### The mean nearest-neighbour distance, density and formation energy of crystals of space group Pm

For 9 crystals of space group Pm, the mean nearest-neighbour distance, density and formation energy were calculated with MACE-MPA-0 using MACE, and the results are gathered in the following table.

```
crystal	mean nearest-neighbour distance (Å)	density (g/cm³)	formation energy (eV/atom)
V3Mn3Sn2	2.504	7.738	-0.017
NiAuPd2Si4	2.405	8.240	-0.348
Ni3RuSi3Ge	2.347	6.956	-0.483
CoNi3Si4	2.278	6.036	-0.526
YAlGa2P4	2.406	3.408	-0.554
Sc2Ga3InN6	2.147	6.327	-0.590
GaAl3N4	1.910	3.923	-1.227
Zn3CdO4	2.021	5.750	-1.443
Cs3RbPb4Br12	3.149	4.689	-1.470
```

On the whole, crystals with a higher formation energy also tend to have a higher density, although the tendency is not without exceptions. The comparison between YAlGa2P4 and Zn3CdO4 does not fit this picture. The formation energy of YAlGa2P4 is -0.554 eV/atom, higher than the -1.443 eV/atom of Zn3CdO4, but the density of YAlGa2P4 is lower, at 3.408 g/cm³ compared with 5.750 g/cm³. Of all the crystals listed, V3Mn3Sn2 shows the highest formation energy (-0.017 eV/atom), while the lowest formation energy belongs to Cs3RbPb4Br12 (-1.470 eV/atom).